The values below are calculated with PBE in SIESTA 5.4.2 and cover the band gaps of 11 crystals of four elements. The calculations start from structures relaxed with r2SCAN. The calculations do not produce the mean atomic mass, which follows from the chemical formula. Some of these crystals exist only on paper, and calculations of this kind do not tell whether the others can be made.

| crystal | structure | mean atomic mass (u) | band gap (eV) |
|---|---|---|---|
| Mg4HfTiO8 | C2/m | 32.3 | 2.987 |
| Hf3TiCN3 | P4mm | 79.7 | 0.000 |
| Hf4PtSnC4 | P3m1 | 107.6 | 0.000 |
| Hf2Ti5IrSi8 | Pm | 63.3 | 0.000 |
| LaZnSbS | P4/nmm | 89.5 | 0.000 |
| Zn5TeSe2S2 | Imm2 | 67.7 | 1.319 |
| Ba2TaInO6 | P4/mmm | 66.6 | 0.812 |
| LaLuMgO4 | I4mm | 57.5 | 2.956 |
| Sc3AlInN5 | Cmcm | 34.7 | 0.471 |
| NaLaZr2O6 | Imm2 | 44.0 | 3.671 |
| PdPt2IrSi4 | Pm | 100.1 | 0.000 |

Crystals that contain oxygen, 4 in number, reach a mean band gap of 2.607 eV, while the others reach 0.256 eV. The data show a broad trend in which the band gap is smaller where the mean atomic mass is higher. The tendency does not hold for Zn5TeSe2S2 and Hf2Ti5IrSi8. With a mean atomic mass of 67.7 u, Zn5TeSe2S2 exceeds Hf2Ti5IrSi8 (63.3 u) in this respect, but its band gap of 1.319 eV is larger than that of Hf2Ti5IrSi8, which is 0.000 eV.